Crystals of space group P4/nmm and their calculated minimum direct gaps

The following table gives minimum direct gaps for 11 crystals of space group P4/nmm. The values were obtained from HSE06@PBE calculations performed with GPAW. All calculations start from geometries previously relaxed with r2SCAN. The mean atomic mass column follows from the formulas and is not an outcome of the calculations.

| crystal | minimum direct gap (eV) | mean atomic mass (u) |
|---|---|---|
| BaCdPF | 1.9 | 74.93 |
| CaClF | 7.4 | 31.51 |
| BaBrF | 6.1 | 78.74 |
| PbBrF | 3.4 | 102.03 |
| LaSCl | 4.6 | 68.81 |
| PbClF | 4.5 | 87.22 |
| GeClF | 4.0 | 42.36 |
| ZrSO | 1.9 | 46.43 |
| CsAgCl2 | 4.0 | 77.92 |
| Ge2SeS | 1.0 | 64.07 |
| ZrSeO | 1.6 | 62.06 |

For these crystals, minimum direct gap and mean atomic mass vary largely independently of one another. Of all entries, the minimum direct gap is largest for CaClF, at 7.4 eV, and smallest for Ge2SeS, at 1.0 eV. Of the crystals listed, 5 contain chlorine. Their mean minimum direct gap is 4.9 eV, while that of the others is 2.6 eV.